Computed defect formation energy, maximum shift of a host atom and outward shift of the neighbours across point defects in crystals that contain fluorine

The table below lists the defect formation energy, maximum shift of a host atom and outward shift of the neighbours of 19 point defects in crystals that contain fluorine. All values were calculated with PBE in the unnamed plane-wave code.

| crystal | crystal structure | defect | defect formation energy (eV) | max. shift of a host atom (Å) | mean outward shift of neighbours (Å) |
|---|---|---|---|---|---|
| GaF3 | R-3c | Ga vacancy, cell of 31 atoms | 13.7 | 0.6 | -0.02 |
| BaLiF3 | cubic perovskite | Ba vacancy, cell of 39 atoms | 12.4 | 0.1 | 0.14 |
| Ca3PbF8 | P4/mmm | Ca vacancy (site 2 of 2), cell of 23 atoms | 10.9 | 0.7 | 0.18 |
| BaCdPF | P4/nmm | F vacancy, cell of 31 atoms | 6.1 | 0.1 | 0.13 |
| LuYSe2F2 | R-3m | F vacancy, cell of 23 atoms | 5.4 | 0.6 | -0.26 |
| Li2TiF6 | P4_2/mnm | F vacancy (site 1 of 2), cell of 35 atoms | 4.8 | 0.4 | 0.29 |
| NaSb3F10 | P6_3 | F vacancy (site 2 of 4), cell of 27 atoms | 4.6 | 0.2 | -0.22 |
| Cs4PtIrF12 | P-3m1 | Cs vacancy (site 2 of 2), cell of 35 atoms | 4.4 | 0.7 | 0.10 |
| Rb2IrF6 | P-3m1 | F vacancy, cell of 26 atoms | 3.8 | 0.5 | 0.03 |
| Cs3TeF | Pm-3m | Te vacancy, cell of 34 atoms | 3.8 | 0.1 | 0.08 |
| Cs2Tl2Cl3F3 | R3m | Tl vacancy (site 2 of 2), cell of 29 atoms | 3.1 | 0.9 | 0.75 |
| CsHgF3 | P4/mmm | F vacancy (site 1 of 2), +2% biaxial strain in the (001) plane, cell of 29 atoms | 2.8 | 0.3 | 0.02 |
| InBTeF4 | F-43m | In vacancy, cell of 27 atoms | 2.6 | 0.2 | 0.05 |
| BeF2 | P3_121 | F vacancy, cell of 26 atoms | 2.2 | 0.4 | -0.15 |
| MgF2 | rutile | F vacancy, cell of 23 atoms | 1.5 | 0.0 | 0.01 |
| LiF | rock salt | F vacancy, cell of 31 atoms | 1.0 | 0.0 | 0.04 |
| ZnF2 | P4_2/mnm | Zn vacancy, cell of 23 atoms | 0.8 | 0.2 | 0.18 |
| CaF2 | fluorite | F vacancy, cell of 23 atoms | 0.7 | 0.0 | 0.02 |
| Ag2F | CdI2 type | Ag vacancy, cell of 26 atoms | -0.5 | 0.1 | 0.07 |

There is no clear trend linking the outward shift of the neighbours to the maximum shift of a host atom in this set. Averaged over the 4 crystals that contain caesium, the outward shift of the neighbours is 0.24 Å, compared with 0.03 Å for the rest. Of all entries, the Tl vacancy in Cs2Tl2Cl3F3 has the largest outward shift of the neighbours (0.75 Å) and the F vacancy in LuYSe2F2 has the smallest outward shift of the neighbours (-0.26 Å). All defects here carry no charge. Their energies refer to atoms exchanged with the pure elements.